Calculations with PET-OMAD-S, performed in UPET, yield the surface energy and mean nearest-neighbour distance of the 12 films that contain iodine listed below.

```
crystal         crystal structure    film  surface energy (J/m²)  mean nearest-neighbour distance (Å)
CsI(110)                CsCl type  12.7 Å                  0.109                                3.849
Li3ICl2(100)               I4/mmm   3.9 Å                  0.138                                2.424
CuI(110)              zinc blende  10.5 Å                  0.167                                2.533
LiI(110)                rock salt   8.5 Å                  0.200                                2.751
PtI2(110)                  P2_1/c  10.3 Å                  0.214                                2.601
YTi2S4I(101)               P4/mmm  12.4 Å                  0.293                                2.402
BaIF(100)                  P4/nmm  11.5 Å                  0.323                                2.875
Zn2PI(11-20)                 P3m1   6.1 Å                  0.351                                2.359
PdPtSbI(11-20)               P3m1   4.2 Å                  0.368                                2.631
Cu2IN(100)                     C2   4.7 Å                  0.502                                1.919
InAg2IN2(100)               I-4m2   4.3 Å                  0.618                                2.228
AlCu2IN2(100)               I-4m2   5.7 Å                  0.770                                2.080
```

A higher surface energy goes, as a rule, with a smaller mean nearest-neighbour distance. An exception is BaIF(100) compared with Li3ICl2(100). Although BaIF(100) has the higher surface energy, 0.323 J/m² against 0.138 J/m², its mean nearest-neighbour distance of 2.875 Å is larger than the 2.424 Å of Li3ICl2(100). The mean surface energy is 0.630 J/m² over the 3 crystals that contain nitrogen and 0.240 J/m² over the remaining ones. Of all crystals listed, AlCu2IN2(100) has the highest surface energy (0.770 J/m²) and CsI(110) the lowest (0.109 J/m²).